In this exercise we look at 12 crystals of four elements. Their formation energies were calculated with r2SCAN, using VASP, and are listed in the table. The mean atomic mass is not a result of the calculations. It follows directly from the formula.

```
crystal	mean atomic mass (u)	formation energy (eV/atom)
ZrTaInC (P-6m2)	99.75	-0.6787
Si3Ge4Sn8Pb (P3m1)	95.73	0.1879
Ti3Pt3Si2Ge (P-62m)	95.29	-0.9564
MgCd2TeSe2 (Cmc2_1)	89.11	-0.9083
CsKGe2Br6 (Pm)	79.67	-1.3102
HgPb2B2O6 (R-3m)	66.60	-1.6643
Nb4SiCN2 (I4/mmm)	54.97	-0.4804
RbNb4O5F (P4/mmm)	50.55	-2.5855
NaLaNb2O6 (P4/mmm)	44.37	-2.9953
NaTi2BiO6 (R3)	42.37	-2.6852
Cu5SbAsO10 (P1)	39.67	-0.9789
MgCuMo2O8 (P2)	33.98	-2.1012
```

Si3Ge4Sn8Pb has the highest formation energy in the table, 0.1879 eV/atom, and NaLaNb2O6 the lowest, -2.9953 eV/atom. In most cases, a crystal with a higher formation energy also has a higher mean atomic mass. The tendency does not hold for Nb4SiCN2 and Ti3Pt3Si2Ge: Nb4SiCN2 has the higher formation energy, -0.4804 eV/atom against -0.9564 eV/atom, but a lower mean atomic mass, 54.97 u against 95.29 u. Another case to look at is Cu5SbAsO10 compared with RbNb4O5F. Although Cu5SbAsO10 has the higher formation energy of the two, at -0.9789 eV/atom against -2.5855 eV/atom, its mean atomic mass is lower: 39.67 u for Cu5SbAsO10, 50.55 u for RbNb4O5F.